## Elastic constant C11, bulk modulus and maximum zone-centre phonon frequency without LO shift of crystals that contain nitrogen

For 16 crystals that contain nitrogen, elastic constant C11, bulk modulus and maximum zone-centre phonon frequency without LO shift were calculated with r2SCAN using the unnamed plane-wave code and are tabulated below. The mean atomic mass is not calculated but follows from the formula.

```
crystal    structure  C11 (GPa)  bulk modulus (GPa)  max. phonon at Γ, no LO shift (cm⁻¹)  mean atomic mass (u)
TaN          WC type      680.9                 361                                 548.1                  97.5
HfTi2TaN4      I-4m2      661.8                 302                                 583.3                  63.9
HfTaNb2N4      P-6m2      610.1                 322                                 658.3                  75.2
B4PN3          P-43m      597.7                 291                                1190.8                  14.5
TiNb2N3        P-6m2      577.3                 309                                 623.7                  45.9
ZrHfTi2N4      I-4m2      574.9                 275                                 567.7                  52.7
Nb3CN2        I4/mmm      535.5                 290                                 660.5                  53.1
TiWN          I4_1md      517.3                 277                                 632.8                  81.9
Zr2TiNbN4      P-6m2      516.1                 279                                 658.0                  47.4
Hf3MoN4        P-6m2      514.6                 288                                 620.5                  85.9
HfNb2CN2       P-3m1      484.4                 278                                 654.6                  67.4
Ta2MoN3          P-6      474.6                 311                                 673.2                  83.3
YSc3InN5        I4mm      384.3                 193                                 659.9                  40.9
YScN2         P4/mmm      376.7                 186                                 538.1                  40.5
InAlN2          P3m1      273.8                 168                                 723.6                  42.5
SnN3            R-3m      197.8                 113                                1019.2                  40.2
```

Where the bulk modulus is higher, the elastic constant C11 is mostly higher as well. Ta2MoN3 is an exception: its bulk modulus is higher than that of ZrHfTi2N4 (311 GPa against 275 GPa), yet its elastic constant C11 is lower (474.6 GPa against 574.9 GPa). Averaged over the 4 crystals that contain tantalum, the bulk modulus is 324 GPa. Over the others it is 246 GPa.